For 10 films with (11-20) faces, the band gap and ionisation energy given here were calculated with PBE, using CP2K 2026.2. Before these calculations, the structures were relaxed with PBEsol.

```
crystal,crystal structure,film,band gap (eV),ionisation energy (eV)
CsBiF6(11-20),R-3,8.0 Å,3.174,9.7
Cd5Se2S3(11-20),R3m,4.2 Å,2.120,5.9
GaAlP2(11-20),R3m,3.9 Å,2.071,5.9
Li2HCl(11-20),R-3m,11.6 Å,3.792,5.6
In2AsP(11-20),R3m,6.3 Å,0.504,5.1
GeSn3C2(11-20),P3m1,3.8 Å,0.634,4.9
SiSn(11-20),P3m1,"8.5 Å, H-capped",1.353,4.7
Ge4SnTe4Se(11-20),R3m,6.3 Å,0.448,4.7
GaInSbAs(11-20),R3m,8.6 Å,0.898,4.6
Ge(11-20),R-3,"12.3 Å, H-capped",0.289,4.2
```

The ionisation energy is highest for CsBiF6(11-20) and lowest for Ge(11-20), with values of 9.7 eV and 4.2 eV. As a rule, though with some exceptions, the crystals with the larger band gaps also have the higher ionisation energies. SiSn(11-20) goes against this trend. Its band gap is larger than that of In2AsP(11-20), 1.353 eV against 0.504 eV. Yet its ionisation energy is lower, 4.7 eV against 5.1 eV.